Maximum atomic spin moment and gap between filled and empty levels across point defects in crystals that contain tin

Tabulated are calculated maximum atomic spin moment and gap between filled and empty levels (mBJ, VASP 6.6.1) for 8 point defects in crystals that contain tin. Structures were relaxed beforehand with PBEsol.

```
crystal,crystal structure,defect,max. spin moment of an atom (μB),gap between filled and empty levels (eV)
SnSiO4,Cmmm,"Si vacancy, +1.5% biaxial strain in the (010) plane, cell of 23 atoms",0.60,0.000
Ge3Sn3N8,R-3m,"Ge vacancy (6-fold site), cell of 27 atoms",0.49,0.000
Si4GeSnN8,Pm,"Al-doped, cell of 28 atoms",0.47,0.059
Si4SnC5,I-4,"Si vacancy, cell of 29 atoms",0.41,1.231
SiGe2Sn3N8,Pm,12.5% C,0.40,1.291
GeSnO4,P-42_1m,25% V,0.91,2.517
SnF2,P4_12_12,12.5% In,0.57,2.700
HfSnO4,Cmmm,"25% N, −0.8% biaxial strain in the (010) plane",0.59,3.129
```

Sorting by gap between filled and empty levels reveals no consistent pattern in the maximum atomic spin moment. The mean gap between filled and empty levels is 0.450 eV for the 3 crystals that contain nitrogen and 1.915 eV for all others.